## Mean nearest-neighbour distance, ionisation energy, electron affinity and minimum direct gap of films that contain sulfur

Calculated values (optB88-vdW, SIESTA) of the mean nearest-neighbour distance, ionisation energy, electron affinity and minimum direct gap for 7 films that contain sulfur follow.

| crystal | crystal structure | film | mean nearest-neighbour distance (Å) | ionisation energy (eV) | electron affinity (eV) | minimum direct gap (eV) |
|---|---|---|---|---|---|---|
| Ba2SrS3(001) | – | 9 Å, Ba at the surface | 2.9561 | 3.21 | 1.149 | 2.062 |
| SrS(001) | – | 9 Å, Sr at the surface | 2.9553 | 4.21 | 1.665 | 2.548 |
| SrPb2S3(001) | – | 9 Å, Pb at the surface | 2.9548 | 4.40 | 3.444 | 0.954 |
| NaBiS2(11-20) | R-3m | 8.1 Å | 2.6858 | 4.82 | 3.136 | 1.839 |
| SrCa2S3(001) | – | 9 Å, Ca at the surface | 2.8977 | 4.85 | 2.257 | 2.615 |
| Cd3Te2S(110) | – | 14 Å, S at the surface | 2.6886 | 5.31 | 4.488 | 0.822 |
| ZrSnS4(110) | Imma | 5.1 Å | 2.4507 | 5.92 | 5.087 | 0.952 |

As a rule, a larger electron affinity goes with a smaller minimum direct gap, though not in every case. Compare SrCa2S3(001) with Ba2SrS3(001): electron affinity 2.257 eV against 1.149 eV, minimum direct gap 2.615 eV against 2.062 eV. The electron affinity of SrCa2S3(001) is larger, yet its minimum direct gap is larger.

Of all entries, SrCa2S3(001) has the largest minimum direct gap, at 2.615 eV, and Cd3Te2S(110) the smallest, at 0.822 eV. The 4 crystals that contain strontium have a mean minimum direct gap of 2.045 eV, the others one of 1.204 eV.